This table holds 7 niobium vacancies. Each row gives the defect formation energy and density of states near the Fermi level, calculated with r2SCAN in GPAW 26.7.0.

```
crystal	crystal structure	defect	defect formation energy (eV)	DOS within 0.4 eV of the Fermi level (states/eV per atom)
ZrNbC2	R-3m	Nb vacancy, cell of 27 atoms	6.6	0.24
TiNbC2	R-3m	Nb vacancy, cell of 27 atoms	6.2	0.24
Nb7MoN8	Pmm2	Nb vacancy (site 5 of 5), cell of 31 atoms	2.5	0.28
Ta3NbC4	P-6m2	Nb vacancy, cell of 31 atoms	4.2	0.29
NbH2	fluorite	Nb vacancy, cell of 47 atoms	1.4	0.35
NbMo2	CdI2 type	Nb vacancy, cell of 26 atoms	3.4	0.64
Nb3Al	Pm-3n	Nb vacancy, cell of 31 atoms	1.9	1.07
```

Crystals with a higher defect formation energy mostly have a lower density of states near the Fermi level. An exception is the Nb vacancy in Ta3NbC4 against the Nb vacancy in Nb7MoN8. Its defect formation energy is higher (4.2 eV against 2.5 eV), yet its density of states near the Fermi level is higher (0.29 states/eV per atom against 0.28 states/eV per atom). We treat the defects as neutral. The energies refer to atoms exchanged with the pure elements.